Here we look at 16 crystals of space group I-4m2. Their formation energy and minimum direct gap were calculated with PBEsol, using GPAW, and are given in the table.

| crystal | formation energy (eV/atom) | minimum direct gap (eV) |
|---|---|---|
| Si4GeC5 | -0.12 | 1.47 |
| Al2BAsP2 | -0.22 | 0.68 |
| Al2BP3 | -0.31 | 0.89 |
| Zn2HgTe2Se | -0.37 | 0.23 |
| Al2InP2N | -0.47 | 0.33 |
| Al3AsP2 | -0.52 | 1.75 |
| LiBeAgS2 | -0.54 | 2.29 |
| YAlIn2N4 | -0.56 | 0.24 |
| MgHg2S3 | -0.62 | 0.53 |
| MgCd2Se3 | -0.78 | 1.07 |
| KLiZnTe2 | -0.82 | 1.59 |
| MgZn2O3 | -1.85 | 1.38 |
| LaTaSi2O8 | -2.87 | 3.16 |
| YNbO4 | -3.16 | 2.37 |
| ZrHf2SiO8 | -3.19 | 4.23 |
| ZrHfO4 | -3.51 | 4.25 |

Looking at the formation energy, the two ends are Si4GeC5 (-0.12 eV/atom) and ZrHfO4 (-3.51 eV/atom). In general, the minimum direct gap goes down as the formation energy goes up, although not in every case. Si4GeC5 and YAlIn2N4 depart from this pattern. The formation energy is higher for Si4GeC5 (-0.12 eV/atom) than for YAlIn2N4 (-0.56 eV/atom), yet the minimum direct gap of Si4GeC5, at 1.47 eV, is larger than the 0.24 eV found for YAlIn2N4. On average, the formation energy is -2.92 eV/atom for the 5 crystals that contain oxygen and -0.48 eV/atom for the rest.